Using VASP with PBE, we computed formation energy and net spin moment per atom for 12 crystals that contain germanium. The values follow. Unlike the other columns, the mean atomic mass follows from the formula alone.

\begin{tabular}{lrrr}
\hline
crystal & formation energy (eV/atom) & net moment per atom (μB) & mean atomic mass (u) \\
\hline
Sr2CoSi2Ge (Fmmm) & -0.42 & 0.000 & 60 \\
CaCoGe2 (Immm) & -0.42 & 0.000 & 61 \\
Mg2Ni5GeB2 (P4/mbm) & -0.35 & 0.000 & 44 \\
Co5Ru3Si2Ge2 (Pmm2) & -0.13 & 0.102 & 67 \\
Fe4Ge6Pb (I-42m) & -0.01 & 0.175 & 79 \\
Co8Pt4Ge5 (I4/m) & -0.12 & 0.321 & 95 \\
Fe8Si6GeSn (R3) & -0.30 & 0.504 & 50 \\
La2Co6Ge3 (P-62m) & -0.26 & 0.634 & 77 \\
Mn16AlGe12 (Cm) & 0.03 & 0.674 & 61 \\
Fe3Mo3GeSn (Pm) & 0.12 & 0.814 & 81 \\
SrMn9Ge2 (I4\_1/amd) & 0.15 & 0.905 & 61 \\
YFe10Ge2 (Immm) & -0.15 & 1.623 & 61 \\
\hline
\end{tabular}

A larger net spin moment per atom mostly goes with a higher formation energy. One case against the tendency is Fe8Si6GeSn versus Co5Ru3Si2Ge2: net spin moment per atom 0.504 μB against 0.102 μB, but formation energy -0.30 eV/atom against -0.13 eV/atom, so the formation energy of Fe8Si6GeSn is lower.